The table below lists the mean nearest-neighbour distance and density of states near the Fermi level of 14 crystals that contain aluminium, all calculated with vdW-DF-cx in SIESTA 5.4.2.

| crystal | mean nearest-neighbour distance (Å) | DOS within 0.2 eV of the Fermi level (states/eV per atom) |
|---|---|---|
| Sc2AlBi3 (P-6m2) | 2.99 | 0.33 |
| Ti2AlCo2Ir (Amm2) | 2.53 | 0.77 |
| Al3Cu2 (P-3m1) | 2.48 | 0.28 |
| LaAl2 (cubic Laves) | 3.03 | 0.65 |
| Sc2Al (P6_3/mmc) | 2.89 | 1.25 |
| Al3Cu3Ag2 (C2/m) | 2.55 | 0.22 |
| AlAsPN (P-6m2) | 2.22 | 0.70 |
| AlInSbN (R3m) | 2.17 | 0.22 |
| YAl3 (Cu3Au type) | 3.00 | 0.32 |
| AlRu (CsCl type) | 2.59 | 0.80 |
| Sc2AlAs3 (P-6m2) | 2.72 | 0.19 |
| LiAl2Rh (Heusler) | 2.61 | 0.37 |
| Al6CuRu2 (C2/m) | 2.59 | 0.21 |
| AlInSbN (Cm) | 2.19 | 0.24 |

No crystal here exceeds Sc2Al in density of states near the Fermi level, which reaches 1.25 states/eV per atom, and none falls below Sc2AlAs3, at 0.19 states/eV per atom. Knowing the density of states near the Fermi level of a crystal here tells us little about its mean nearest-neighbour distance. If we separate the 3 crystals that contain copper from the rest, the mean density of states near the Fermi level comes to 0.24 states/eV per atom for that group and 0.53 states/eV per atom for the others.